Band gaps for a set of crystals of four elements

We consider 10 crystals of four elements. Their band gaps, given in the table, are results of HSE06@PBE calculations carried out in GPAW 26.7.0. The structures on which these results rest had been relaxed with PBE beforehand. The mean atomic mass is given for reference. It is determined by the formula rather than by the calculations.

```
crystal      structure  mean atomic mass (u)  band gap (eV)
GaTlTeS             Pm                   108            0.8
Cs2Au2I5Br        Fmm2                   137            1.1
AlGa6InN8        P-42m                    42            2.6
NaLaSeO            R3m                    64            3.0
Ba2Hf2SO5       I4/mmm                    74            3.5
Si3GeSn4O16       Pmm2                    37            3.5
AlInB4N6            Cm                    22            4.1
Sr2ZrSnO6       P4/mbm                    48            4.3
LaLuAl2O6        P-3m1                    46            5.1
CaLi4B2O6         Pnnm                    14            6.5
```

Among these crystals, CaLi4B2O6 has the largest band gap and GaTlTeS the smallest. In most cases, the crystals whose band gap is larger are those whose mean atomic mass is lower.

The tendency does not hold in every case. Compare Ba2Hf2SO5 and AlGa6InN8: the former has the larger band gap (3.5 eV against 2.6 eV), but its mean atomic mass is higher (74 u against 42 u). Grouping the table, we obtain a mean band gap of 4.3 eV for the 6 crystals that contain oxygen and of 2.1 eV for all others.